## Computed values for crystals that contain carbon: density, mean nearest-neighbour distance and formation energy

The density, mean nearest-neighbour distance and formation energy of 8 crystals that contain carbon are shown below. They were computed with GPAW at the PBEsol level. The mean atomic mass comes from the formula alone, not from the calculations.

| crystal | mean atomic mass (u) | density (g/cm³) | mean nearest-neighbour distance (Å) | formation energy (eV/atom) |
|---|---|---|---|---|
| B4C (R-3m) | 11.05 | 2.506 | 1.612 | -0.033 |
| Ti2WSiC4 (P3m1) | 44.46 | 6.057 | 1.957 | 0.073 |
| WGeC2 (P3m1) | 70.12 | 9.443 | 1.982 | 0.535 |
| Ge3C (P2_1/m) | 57.48 | 5.532 | 2.117 | 0.820 |
| Hf2Ti2CN (I-4m2) | 79.79 | 9.264 | 2.150 | -0.983 |
| Ge5C (P2/m) | 62.53 | 5.506 | 2.178 | 0.388 |
| Hf5Ge3PbC3 (P3m1) | 112.80 | 9.487 | 2.337 | -0.020 |
| Lu6ZnPbC2 (P4/mmm) | 134.64 | 10.826 | 2.531 | -0.490 |

Of the crystals in the table, Lu6ZnPbC2 has the largest mean nearest-neighbour distance, at 2.531 Å. B4C has the smallest, at 1.612 Å. Crystals with a higher mean atomic mass mostly have a larger mean nearest-neighbour distance as well. WGeC2 and Ge3C are an exception. WGeC2 has the higher mean atomic mass (70.12 u against 57.48 u). Yet its mean nearest-neighbour distance is smaller, at 1.982 Å against 2.117 Å.